**Birefringence, Debye temperature and elastic constant C33 for a set of crystals that contain oxygen**

The following values of birefringence, Debye temperature and elastic constant C33 were computed for 7 crystals that contain oxygen. All calculations were performed with PBEsol in VASP.

| crystal | structure | birefringence, extraordinary less ordinary index | elastic Debye temperature (K) | C33 (GPa) |
|---|---|---|---|---|
| La2HfPbO6 | R-3 | -0.13 | 317 | 121.1 |
| CsAlC2O6 | R-3 | -0.14 | 426 | 71.0 |
| BaSrHf2O6 | I-42m | 0.02 | 486 | 358.4 |
| PbSb2O6 | P-31m | -0.04 | 351 | 102.3 |
| BeSeO4 | I-4 | 0.03 | 393 | 67.3 |
| AlBO3 | R-3c | -0.08 | 1044 | 328.5 |
| Li3PO4 | I-42m | 0.01 | 655 | 109.6 |

The birefringence ranges from -0.14 for CsAlC2O6 to 0.03 for BeSeO4. If the crystals are sorted by Debye temperature, the values of birefringence show no recognisable trend.